Values: mean nearest-neighbour distance, band gap and density of states near the Fermi level of 10 films with (001) faces, obtained from r2SCAN calculations run in GPAW 26.7.0.

| crystal | crystal structure | film | mean nearest-neighbour distance (Å) | band gap (eV) | DOS within 0.2 eV of the Fermi level (states/eV per atom) |
|---|---|---|---|---|---|
| Sr2CuO4(001) | I4/mmm | 12.2 Å | 2.0972 | 0.00 | 0.367 |
| ZrN(001) | rock salt | 13.7 Å | 2.2322 | 0.00 | 0.297 |
| Pd4Se(001) | P-42_1c | 5.6 Å | 2.4063 | 0.00 | 0.797 |
| RuAs(001) | Pnma | 6.3 Å | 2.4357 | 0.00 | 0.697 |
| Cu(001) | fcc | 9.1 Å | 2.5079 | 0.00 | 0.266 |
| Ge(001) | Pm-3m | 13.5 Å | 2.6364 | 0.00 | 0.564 |
| Pt(001) | fcc | 5.9 Å | 2.7510 | 0.00 | 1.711 |
| Al(001) | fcc | 12.0 Å | 2.8150 | 0.00 | 0.394 |
| Au(001) | fcc | 12.4 Å | 2.9153 | 0.00 | 0.252 |
| La(001) | fcc | 5.1 Å | 3.6313 | 0.00 | 2.361 |

Here density of states near the Fermi level and mean nearest-neighbour distance vary without a clear connection. The mean nearest-neighbour distance ranges from 2.0972 Å for Sr2CuO4(001) to 3.6313 Å for La(001).